Crystals of space group Pm: maximum zone-centre phonon frequency without LO shift, bulk modulus, Young's modulus and formation energy

The table lists the maximum zone-centre phonon frequency without LO shift, bulk modulus, Young's modulus and formation energy of 19 crystals of space group Pm, calculated with SevenNet-0 in SevenNet 0.13.0.

| crystal | max. phonon at Γ, no LO shift (cm⁻¹) | bulk modulus (GPa) | Young's modulus (GPa) | formation energy (eV/atom) |
|---|---|---|---|---|
| AlInBiAs | 285 | 42 | 34 | -0.125 |
| In6Sb2AsP3 | 289 | 42 | 41 | -0.153 |
| Be7HgTe8 | 463 | 52 | 44 | -0.345 |
| MgZn4Hg3S8 | 328 | 56 | 54 | -0.597 |
| Ag2PdSn | 151 | 78 | 40 | -0.206 |
| CuAgPdSn | 172 | 105 | 49 | -0.194 |
| NiCu4AgSn2 | 211 | 118 | 65 | -0.007 |
| La2LuScO6 | 565 | 133 | 112 | -3.494 |
| ZrHf2TiSi4 | 363 | 147 | 162 | -0.848 |
| Hf2TiVSi4 | 428 | 148 | 151 | -0.676 |
| Pt3IrSi3Ge | 331 | 153 | 76 | -0.641 |
| CoPdPt2Si4 | 359 | 156 | 100 | -0.620 |
| Ni4Pt4Si7Ge | 363 | 163 | 101 | -0.579 |
| CoPtIr2Si4 | 388 | 171 | 131 | -0.691 |
| Al4NiPtIr2 | 333 | 174 | 97 | -0.869 |
| Si3Ge2SnN8 | 990 | 177 | 183 | -0.520 |
| NiPdRu2Si4 | 360 | 180 | 145 | -0.603 |
| Ti3Nb2Cr3N8 | 629 | 188 | 165 | -1.034 |
| Ni2IrRuSi4 | 382 | 190 | 139 | -0.614 |

The formation energy and the Young's modulus tend to move in opposite directions: a higher formation energy usually goes with a lower Young's modulus. Compare Si3Ge2SnN8 and Al4NiPtIr2: the formation energy is -0.520 eV/atom for Si3Ge2SnN8 and -0.869 eV/atom for Al4NiPtIr2, while the Young's modulus is 183 GPa and 97 GPa. So the crystal with the higher formation energy here has the higher Young's modulus.